For 16 crystals of two elements, the linear thermal expansion coefficient at 300 K, shear modulus and heat capacity at 300 K were calculated with PET-OMAD-S using UPET. The results are given in the table below.

| crystal | linear thermal expansion at 300 K (×10⁻⁶/K) | shear modulus (GPa) | isobaric heat capacity at 300 K (J/(K·mol of atoms)) |
|---|---|---|---|
| GaP (P4_2/mnm) | 7 | 35 | 22 |
| NaCl (rock salt) | 37 | 15 | 25 |
| BaO (P6_3/mmc) | 10 | 16 | 23 |
| YRh2 (cubic Laves) | 9 | 68 | 24 |
| Ti3Pt (Pm-3n) | 9 | 74 | 24 |
| FeS2 (Pa-3) | 9 | 129 | 21 |
| SrH2 (fluorite) | 14 | 22 | 14 |
| LuAu (CsCl type) | 15 | 34 | 25 |
| GeO2 (Pa-3) | 7 | 151 | 18 |
| MgAg (CsCl type) | 23 | 27 | 25 |
| TlPd3 (I4/mmm) | 13 | 45 | 25 |
| SrSi (Cmcm) | 17 | 28 | 24 |
| GaIr (CsCl type) | 10 | 72 | 24 |
| BeO (P4_2/mnm) | 4 | 115 | 13 |
| TiMo (Cmmm) | 7 | 42 | 24 |
| Mg2Pb (antifluorite) | 26 | 25 | 25 |

- When the crystals were compared pairwise, the one with the larger linear thermal expansion coefficient at 300 K usually had the lower shear modulus.
- The trend was broken by SrSi and BaO: although the linear thermal expansion coefficient at 300 K was larger for SrSi (17 ×10⁻⁶/K) than for BaO (10 ×10⁻⁶/K), the shear modulus of SrSi was higher, at 28 GPa against 16 GPa.
- A mean linear thermal expansion coefficient at 300 K of 7 ×10⁻⁶/K was found for the 3 crystals that contain oxygen, against 15 ×10⁻⁶/K for the others.